For 10 point defects in crystals that contain aluminium, the table reports change in volume per atom, distance to the site's neighbours and maximum gap near the Fermi level as obtained from calculations with PBEsol. These calculations were carried out in the unnamed plane-wave code.

```
crystal      crystal structure                                                                 defect  change in volume (%)  mean distance to neighbours (Å)  max. gap near the Fermi level (eV)
YAlO3                     Pnma                                             Cd-doped, cell of 40 atoms                 4.039                            2.138                                5.09
AlGaCu2O4                 C2/m  Sn-doped, +2.4% biaxial strain in the (10-10) plane, cell of 32 atoms                 3.240                            2.100                                0.70
AlGa2In3N6                P3m1                                             Cd-doped, cell of 36 atoms                 1.791                            2.225                                0.25
LiAlO2                P4_12_12                                                               6.25% Mg                 1.539                            1.999                                4.38
Al2InAsP2                 P3m1                                             Te-doped, cell of 54 atoms                 1.003                            2.736                                1.27
Al7GaP8                     Pm                                             Ge-doped, cell of 32 atoms                 0.892                            2.436                                1.36
BaLaAlS4                P2_1/m                                             Si-doped, cell of 28 atoms                -1.220                            2.124                                1.52
Al3InSb2As2                 C2                                             Si-doped, cell of 32 atoms                -1.437                            2.485                                1.05
Mg2AlAgTe4               I-42m                                              S-doped, cell of 40 atoms                -1.923                            2.461                                1.64
Al4As3P                   Amm2                                                                16.7% C                -7.981                            2.018                                0.74
```

No systematic trend links the maximum gap near the Fermi level to the distance to the site's neighbours in this set. Across the table, the maximum gap near the Fermi level is largest for Cd-doped YAlO3 and smallest for Cd-doped AlGa2In3N6. The two values are 5.09 eV and 0.25 eV. Crystals that contain oxygen number 3 in this table. Their mean maximum gap near the Fermi level is 3.39 eV, compared with 1.12 eV for the others.